**The Debye temperature and maximum zone-centre phonon frequency without LO shift of crystals that contain tungsten**

Here I collect 11 crystals that contain tungsten together with their Debye temperature and maximum zone-centre phonon frequency without LO shift. All values come from my own PET-OMAD-S calculations in UPET 0.3.1.

\begin{tabular}{lrr}
\hline
crystal & elastic Debye temperature (K) & max. phonon at Γ, no LO shift (cm⁻¹) \\
\hline
TaW2 (Fmmm) & 290.2 & 180 \\
TaNbW2 (P4/mmm) & 255.0 & 239 \\
W2MoSe9 (Cmmm) & 230.3 & 263 \\
V4W3 (I4/mmm) & 285.8 & 301 \\
WSiSn (Cm) & 421.2 & 383 \\
WMoSi3Ge (Amm2) & 577.6 & 395 \\
VWSi4 (P4/mmm) & 634.3 & 422 \\
WMo3N4 (P2/m) & 659.0 & 628 \\
HfTaWC3 (P3m1) & 504.4 & 689 \\
Ta2WMo2C5 (P3m1) & 580.9 & 718 \\
Ag2W3O9 (P-3m1) & 475.4 & 864 \\
\hline
\end{tabular}

As a rough rule, the higher the maximum zone-centre phonon frequency without LO shift, the higher the Debye temperature, with some exceptions. Not every pair fits. For Ag2W3O9 and VWSi4 the maximum zone-centre phonon frequency without LO shift is 864 cm⁻¹ and 422 cm⁻¹, the Debye temperature 475.4 K and 634.3 K, so Ag2W3O9 has the lower Debye temperature in spite of its higher maximum zone-centre phonon frequency without LO shift. The maximum zone-centre phonon frequency without LO shift ranges from 180 cm⁻¹ for TaW2 up to 864 cm⁻¹ for Ag2W3O9.